# Crystals of two elements: band gaps

For 12 crystals of two elements we list here the band gaps, which were obtained from calculations with rSCAN, carried out in VASP. All structures had first been relaxed with PBE+D3(BJ), and the present calculations were carried out on these relaxed structures. The column of mean atomic masses is derived from the formulae and does not depend on the calculations.

\begin{tabular}{lrrr}
\hline
crystal & structure & band gap (eV) & mean atomic mass (u) \\
\hline
ZrS2 & CdI2 type & 0.91 & 52 \\
MoS2 & R-3m & 0.00 & 53 \\
MoS2 & CdI2 type & 0.00 & 53 \\
MoN & zinc blende & 0.00 & 55 \\
SnS2 & CdI2 type & 1.52 & 61 \\
SnS2 & P6\_3mc & 1.35 & 61 \\
HfS2 & CdI2 type & 1.17 & 81 \\
MoSe2 & P6\_3/mmc & 0.82 & 85 \\
InSe & R3m & 0.70 & 97 \\
In2Te3 & R-3m & 0.00 & 122 \\
Sb2Te3 & R-3m & 0.00 & 125 \\
AuBr & P4\_2/ncm & 1.82 & 138 \\
\hline
\end{tabular}

Among the 4 crystals that contain molybdenum, the band gap is 0.20 eV on average, while the remaining crystals give a mean of 0.93 eV. No clear connection between the mean atomic mass and the band gap can be made out in this table.